### Crystals of space group P4mm, calculated density of states near the Fermi level and Fermi velocity

VASP calculations with r2SCAN give the density of states near the Fermi level and Fermi velocity listed here for 14 crystals of space group P4mm. All geometries come from an earlier relaxation with PBEsol. Unlike the other columns, mean atomic mass needs no calculation beyond the formula.

| crystal | mean atomic mass (u) | DOS within 0.2 eV of the Fermi level (states/eV per atom) | mean Fermi velocity (×10⁵ m/s) |
|---|---|---|---|
| TiAlCoRh | 59 | 0.591 | 2.65 |
| TiAlCoNi | 48 | 0.885 | 2.75 |
| NbAlCoRu | 70 | 0.669 | 3.08 |
| CdFeNiPb | 109 | 0.675 | 3.42 |
| CdFePtPb | 143 | 0.702 | 3.54 |
| TiAlCu2 | 50 | 0.580 | 3.92 |
| Ti2CuAu | 89 | 0.511 | 4.11 |
| TiAlNiRu | 59 | 0.325 | 4.17 |
| IrRuGePb | 143 | 0.524 | 4.28 |
| AlNiCuMo | 61 | 0.480 | 4.94 |
| CuAsO2 | 43 | 0.263 | 6.08 |
| CuPO2 | 32 | 0.252 | 6.40 |
| AlNiCuAg | 64 | 0.365 | 7.18 |
| LiZnAl | 33 | 0.334 | 9.60 |

The density of states near the Fermi level is highest for TiAlCoNi, at 0.885 states/eV per atom, and lowest for CuPO2, at 0.252 states/eV per atom. The density of states near the Fermi level and the Fermi velocity tend to move in opposite directions: a higher density of states near the Fermi level mostly comes with a lower Fermi velocity. CdFePtPb does not fit this trend. Its density of states near the Fermi level is higher than that of TiAlCoRh (0.702 states/eV per atom against 0.591 states/eV per atom), yet its Fermi velocity is higher (3.54 ×10⁵ m/s against 2.65 ×10⁵ m/s).